### Table of band gap and effective electron mass for crystals that contain cadmium

The table below lists the band gap and effective electron mass of 8 crystals that contain cadmium, all of which I calculated with WC in GPAW 26.7.0. The atomic positions and cell shapes come from a relaxation that I had done before with r2SCAN.

| crystal | structure | band gap (eV) | electron mass (mₑ) |
|---|---|---|---|
| CdP2 | I4_122 | 0.648 | 0.325 |
| Tl2CdCl4 | I4/mmm | 2.695 | 0.393 |
| K2CdCl4 | I4/mmm | 3.134 | 0.508 |
| Cd4CCl4 | I4/mmm | 0.394 | 0.118 |
| AlGa3Cd2S8 | C2 | 2.226 | 0.219 |
| AlGaCdS4 | I-4 | 2.319 | 0.231 |
| Cd4Te3Se | Pmm2 | 0.410 | 0.044 |
| Al2CdS4 | I-4 | 2.665 | 0.266 |

In general I found that a larger effective electron mass goes together with a larger band gap, but not in every case. An example that breaks the pattern is CdP2 compared with AlGaCdS4. Its effective electron mass (0.325 mₑ) is larger than that of AlGaCdS4 (0.231 mₑ), and still its band gap (0.648 eV) is smaller than the 2.319 eV of AlGaCdS4. The effective electron mass ranges from 0.044 mₑ for Cd4Te3Se to 0.508 mₑ for K2CdCl4.